Here we compare 7 crystals of space group Cmmm. We calculate their minimum direct gaps with PBE0, using VASP 6.6.1. The structures come from an earlier relaxation with r2SCAN. The column of mean atomic mass needs no calculation. We read it off the formula.

| crystal | minimum direct gap (eV) | mean atomic mass (u) |
|---|---|---|
| La4NiO8 | 2.83 | 57 |
| YSc2AlN4 | 1.96 | 33 |
| HfTi2Pb3O9 | 4.12 | 69 |
| HfSn2Pb3O9 | 4.54 | 79 |
| La4PtO8 | 4.40 | 68 |
| YSc2InN4 | 2.54 | 44 |
| YSc2GaN4 | 2.26 | 38 |

- The minimum direct gap is largest for HfSn2Pb3O9 and smallest for YSc2AlN4: 4.54 eV against 1.96 eV.
- On the whole, the crystals with the higher mean atomic mass also have the larger minimum direct gap.
- Compare HfTi2Pb3O9 and La4PtO8. The mean atomic mass of HfTi2Pb3O9 is higher, 69 u against 68 u, but its minimum direct gap is smaller: 4.12 eV against 4.40 eV.
- Each step down the group raises the minimum direct gap: YSc2AlN4 1.96 eV, YSc2GaN4 2.26 eV, YSc2InN4 2.54 eV.
- The mean minimum direct gap comes to 3.97 eV for the 4 crystals that contain oxygen, against 2.25 eV for the rest.